The density of states near the Fermi level, distance to the site's neighbours and change in volume per atom of 8 point defects in crystals that contain gallium were calculated with PBE in VASP and are gathered in the table that follows.

```
crystal  crystal structure                                           defect  DOS within 0.4 eV of the Fermi level (states/eV per atom)  mean distance to neighbours (Å)  change in volume (%)
GaRu3             P6_3/mmc                       Si-doped, cell of 24 atoms                                                       1.31                             2.66                 −0.63
Nb3Ga                Pm-3n                       Si-doped, cell of 32 atoms                                                       1.24                             2.84                 −0.43
Ti2Ga             P6_3/mmc                       Sn-doped, cell of 36 atoms                                                       1.08                             2.88                  1.20
Ti2AlGa               Pmmm  12.5% Ta, +1% biaxial strain in the (001) plane                                                       0.76                             2.85                  0.37
GaInBi2               R-3m                       Ge-doped, cell of 28 atoms                                                       0.59                             3.06                 −1.06
TiAlGa               I-4m2                       Zn-doped, cell of 24 atoms                                                       0.43                             2.80                 −0.31
Nb2GaC            P6_3/mmc                                           25% Al                                                       0.41                             3.01                  0.04
CaGaN               P4/nmm                                         12.5% Zn                                                       0.15                             1.90                 −0.25
```

Across these crystals, knowing the distance to the site's neighbours says little about the change in volume per atom. Of the crystals in the table, Ge-doped GaInBi2 has the largest distance to the site's neighbours, at 3.06 Å, and CaGaN with 12.5% Zn has the smallest, at 1.90 Å. The crystals Si-doped Nb3Ga and Sn-doped Ti2Ga have nearly the same distance to the site's neighbours, 2.84 Å and 2.88 Å, but their change in volume per atom differs clearly, at −0.43 % and 1.20 %.